For 8 crystals of space group I4_1/a, the density, maximum zone-centre phonon frequency without LO shift, volume per atom and minimum optical phonon frequency were calculated with SevenNet-l3i5. The calculations were done in SevenNet. The table shows the results.

```
crystal	density (g/cm³)	max. phonon at Γ, no LO shift (cm⁻¹)	volume per atom (Å³)	min. optical phonon at Γ (cm⁻¹)
AuReO4	8.121	898.09	15.24	-33
BiAsS4	4.893	336.19	23.31	26
HfGeSe4	6.645	217.33	23.61	41
KBrO4	2.874	856.47	17.62	64
HfGeS4	5.320	361.30	19.74	71
CaTeO4	4.683	718.65	13.69	72
HfGeO4	8.252	752.20	10.57	131
NbAlO4	5.079	765.77	10.02	158
```

HfGeSe4 has a volume per atom of 23.61 Å³. This is the largest volume per atom in the table. NbAlO4 has the smallest volume per atom, at 10.02 Å³. Most crystals with a larger volume per atom show a lower minimum optical phonon frequency. This does not have to hold for every pair. One exception can be seen when HfGeSe4 is compared with AuReO4. HfGeSe4 has the larger volume per atom, 23.61 Å³ against 15.24 Å³. But its minimum optical phonon frequency is higher, 41 cm⁻¹ against −33 cm⁻¹. The 5 crystals that contain oxygen have a mean volume per atom of 13.43 Å³. The other crystals have a mean volume per atom of 22.22 Å³. In the table, a negative frequency stands for an imaginary frequency. An imaginary frequency means that the structure is not stable in this form.